## Table of density of states near the Fermi level and mean nearest-neighbour distance for crystals of four elements

Calculated with BEEF-vdW in VASP, the density of states near the Fermi level and mean nearest-neighbour distance of 11 crystals of four elements are set out below. The column of mean atomic mass follows directly from each formula rather than from the calculations.

```json
[
  {"crystal": "BaNaNb2O6", "structure": "P4/mmm", "DOS within 0.2 eV of the Fermi level (states/eV per atom)": 0.195, "mean atomic mass (u)": 44.21, "mean nearest-neighbour distance (Å)": 2.1977},
  {"crystal": "BSbAsP", "structure": "R3m", "DOS within 0.2 eV of the Fermi level (states/eV per atom)": 0.239, "mean atomic mass (u)": 59.62, "mean nearest-neighbour distance (Å)": 2.1568},
  {"crystal": "TiTaVN3", "structure": "P-6", "DOS within 0.2 eV of the Fermi level (states/eV per atom)": 0.268, "mean atomic mass (u)": 53.63, "mean nearest-neighbour distance (Å)": 2.0206},
  {"crystal": "ZrTaAlC", "structure": "P6_3mc", "DOS within 0.2 eV of the Fermi level (states/eV per atom)": 0.330, "mean atomic mass (u)": 77.79, "mean nearest-neighbour distance (Å)": 2.3902},
  {"crystal": "HfTa3CN3", "structure": "Pm-3m", "DOS within 0.2 eV of the Fermi level (states/eV per atom)": 0.411, "mean atomic mass (u)": 96.92, "mean nearest-neighbour distance (Å)": 2.2321},
  {"crystal": "TaAlMoC", "structure": "P6_3mc", "DOS within 0.2 eV of the Fermi level (states/eV per atom)": 0.436, "mean atomic mass (u)": 78.97, "mean nearest-neighbour distance (Å)": 2.3022},
  {"crystal": "TaMo2Te4Se2", "structure": "P3m1", "DOS within 0.2 eV of the Fermi level (states/eV per atom)": 0.489, "mean atomic mass (u)": 115.69, "mean nearest-neighbour distance (Å)": 2.7049},
  {"crystal": "HfNb3CN3", "structure": "Pm-3m", "DOS within 0.2 eV of the Fermi level (states/eV per atom)": 0.491, "mean atomic mass (u)": 63.91, "mean nearest-neighbour distance (Å)": 2.2349},
  {"crystal": "NbMo2Te4Se2", "structure": "P3m1", "DOS within 0.2 eV of the Fermi level (states/eV per atom)": 0.562, "mean atomic mass (u)": 105.91, "mean nearest-neighbour distance (Å)": 2.7063},
  {"crystal": "Ti2MnCoSb2", "structure": "R3m", "DOS within 0.2 eV of the Fermi level (states/eV per atom)": 0.575, "mean atomic mass (u)": 75.52, "mean nearest-neighbour distance (Å)": 2.5654},
  {"crystal": "BaNaZr2O6", "structure": "P4/mmm", "DOS within 0.2 eV of the Fermi level (states/eV per atom)": 0.600, "mean atomic mass (u)": 43.88, "mean nearest-neighbour distance (Å)": 2.2773}
]
```

The values of mean nearest-neighbour distance span the interval between TiTaVN3, with 2.0206 Å, and NbMo2Te4Se2, with 2.7063 Å. The mean atomic masses and mean nearest-neighbour distances broadly rise together: crystals with a higher mean atomic mass mostly show a larger mean nearest-neighbour distance. BSbAsP is an exception: its mean atomic mass is higher than that of BaNaZr2O6 (59.62 u against 43.88 u), yet its mean nearest-neighbour distance is smaller (2.1568 Å against 2.2773 Å).